Computed mean nearest-neighbour distance, Poisson's ratio, density and transverse speed of sound for elemental crystals

This memo covers 17 elemental crystals. Their mean nearest-neighbour distance, Poisson's ratio, density and transverse speed of sound come from r2SCAN calculations run in VASP and are given in the table that follows.

```
crystal        mean nearest-neighbour distance (Å)  Poisson's ratio  density (g/cm³)  transverse speed of sound (km/s)
Ag (hcp)                                    2.9038            0.368           10.309                             1.732
As (bcc)                                    2.8959            0.341            6.655                             2.175
Fe (bcc)                                    2.4772            0.341            7.925                             2.863
Ge (Pm-3m)                                  2.6764            0.333            6.291                             2.174
Mn (fcc)                                    2.4503            0.305            8.769                             3.972
La (fcc)                                    3.7333            0.301            6.269                             1.284
W (bcc)                                     2.7328            0.292           19.431                             2.868
Co (bcc)                                    2.4237            0.283            8.929                             3.417
As (Pm-3m)                                  2.7063            0.282            6.277                             2.724
Pm (fcc)                                    3.6553            0.278            6.968                             1.614
La (P6_3/mmc)                               3.7242            0.253            6.163                             1.502
Fe (hcp)                                    2.3829            0.244            9.387                             4.591
Si (Ia-3)                                   2.3168            0.174            2.545                             5.518
C (diamond)                                 1.5426            0.070            3.529                            12.468
C (P6_3/mmc)                                1.5383            0.066            3.518                            12.512
C (P4_32_12)                                1.5706            0.062            3.547                            11.978
C (R-3)                                     1.4902            0.041            3.538                            11.867
```

The table shows a positive tendency between Poisson's ratio and density. A higher Poisson's ratio mostly comes with a higher density. A counterexample: Ge (Poisson's ratio 0.333, density 6.291 g/cm³) and Fe (hcp) (Poisson's ratio 0.244, density 9.387 g/cm³). The Poisson's ratio of Ge is higher, yet its density is lower. The highest Poisson's ratio in the table belongs to Ag, and the lowest Poisson's ratio belongs to C (R-3).